**Table of density, lattice parameter a and lattice parameter b for crystals of space group C222 that contain oxygen**

The following table gives density, lattice parameter a and lattice parameter b for 7 crystals of space group C222 that contain oxygen, as calculated by UPET at the PET-MAD-S 1.6+D3(BJ) level.

```json
[
  {"crystal": "Y2TaNbO8", "density (g/cm³)": 5.5, "a (Å)": 5.648, "b (Å)": 10.9886},
  {"crystal": "ZrHf2TiO8", "density (g/cm³)": 6.5, "a (Å)": 5.573, "b (Å)": 10.3159},
  {"crystal": "HfSi2O6", "density (g/cm³)": 3.6, "a (Å)": 5.155, "b (Å)": 9.8133},
  {"crystal": "ZrTi3O8", "density (g/cm³)": 4.2, "a (Å)": 5.417, "b (Å)": 9.8025},
  {"crystal": "Si2SnO6", "density (g/cm³)": 3.1, "a (Å)": 5.186, "b (Å)": 9.5134},
  {"crystal": "TiSi2O6", "density (g/cm³)": 2.4, "a (Å)": 5.111, "b (Å)": 9.4183},
  {"crystal": "Si2GeO6", "density (g/cm³)": 2.9, "a (Å)": 5.111, "b (Å)": 9.0095}
]
```

Crystals that contain silicon (4 entries) have a mean lattice parameter a of 5.141 Å, the others one of 5.546 Å. Crystals with a higher density tend to have a larger lattice parameter a. ZrHf2TiO8 and Y2TaNbO8 do not follow this tendency. The density of ZrHf2TiO8 is higher (6.5 g/cm³ vs. 5.5 g/cm³), yet its lattice parameter a is smaller than that of Y2TaNbO8 (5.573 Å vs. 5.648 Å).